Films with (10-10) faces, calculated density of states near the Fermi level and work function

For 9 films with (10-10) faces, the density of states near the Fermi level and work function were computed at the r2SCAN+D3(BJ) level in the unnamed plane-wave code and are listed here.

```
crystal             crystal structure                     film  DOS within 0.2 eV of the Fermi level (states/eV per atom)  work function (eV)
Sc2CdCu3Si3(10-10)                  –  11 Å, Cd at the surface                                                       0.45                4.47
WMoN2(10-10)                    P-3m1                    9.8 Å                                                       0.37                4.31
MgSc2Cu3Si3(10-10)                  –  11 Å, Mg at the surface                                                       0.41                4.00
Zn2Al7(10-10)                   P-31m                    8.5 Å                                                       0.30                3.89
HfAl2(10-10)                 P6_3/mmc                    9.1 Å                                                       0.41                3.88
LiSc2Cu3Si3(10-10)                  –  11 Å, Li at the surface                                                       0.45                3.88
LiZrTa(10-10)                P6_3/mmc                   16.5 Å                                                       0.70                3.40
ScCuSi(10-10)                       –  11 Å, Sc at the surface                                                       0.25                3.13
Sc2VN3(10-10)                   P-3m1                   10.7 Å                                                       0.38                2.93
```

The largest work function in the table was found for Sc2CdCu3Si3(10-10), at 4.47 eV. The smallest work function was that of Sc2VN3(10-10), at 2.93 eV. In this table, the work function and the density of states near the Fermi level showed no clear relation to each other.